### Calculated density and volume per atom of elemental crystals

For 13 elemental crystals, the density and volume per atom were obtained from PBE calculations in the unnamed plane-wave code and are collected in the following table.

```
crystal  structure  density (g/cm³)  volume per atom (Å³)
K              fcc             0.88                 74.13
Na          P2_1/m             1.01                 37.81
Y              fcc             4.55                 32.44
Ba            Immm             3.59                 63.54
Rb        P6_3/mmc             1.55                 91.51
Si          P4_132             2.69                 17.36
Zr           Pm-3n             6.56                 23.09
Zr             R-3             6.12                 24.73
Ru            Cmcm            11.16                 15.04
Sn            C2/m             7.14                 27.62
Ba             fcc             3.59                 63.56
Rh             fcc            12.16                 14.07
Rb             hcp             1.56                 91.19
```

A higher density is generally accompanied by a smaller volume per atom, although the trend is not strict. Contrary to this tendency, Y has a higher density than Si (4.55 g/cm³ against 2.69 g/cm³), while its volume per atom is larger (32.44 Å³ against 17.36 Å³).

The greater density of Y relative to Si is caused by the mean atomic mass alone: 88.9 u for Y against 28.1 u for Si. This more than offsets the larger volume per atom of Y, given that the density is obtained by dividing the mean atomic mass by the volume per atom. The smallest volume per atom is obtained for Rh, with 14.07 Å³, and the largest for Rb (P6_3/mmc), with 91.51 Å³.